The formation energy and minimum direct gap shown for these 11 crystals of space group R3m are calculated values, obtained with PBEsol in the unnamed plane-wave code.

```
crystal     formation energy (eV/atom)  minimum direct gap (eV)
Si7Ge3                          0.0114                    1.082
Ga7As5P2                       -0.3353                    0.710
AlGa4P4N                       -0.3869                    0.167
Pb5Te2Se2S                     -0.4678                    0.380
MgCd4Te4Se                     -0.4970                    0.546
Zn4Se3S                        -0.7003                    1.294
Si3CO8                         -2.2417                    5.088
Si3SnO8                        -2.3762                    3.226
Ti3CO8                         -2.4617                    2.759
CsKNb2O6                       -2.4895                    2.635
ZrHfSn2O6                      -2.5414                    2.668
```

The highest formation energy in the table belongs to Si7Ge3, at 0.0114 eV/atom, and the lowest formation energy to ZrHfSn2O6, at -2.5414 eV/atom. As a rule, though not without exceptions, the minimum direct gap is smaller where the formation energy is higher. One pair that goes against it is Si7Ge3 and Pb5Te2Se2S. Although Si7Ge3 has the higher formation energy, 0.0114 eV/atom compared with -0.4678 eV/atom, its minimum direct gap of 1.082 eV is larger than the 0.380 eV of Pb5Te2Se2S. The 5 crystals that contain oxygen have a mean formation energy of -2.4221 eV/atom, against -0.3960 eV/atom for the rest.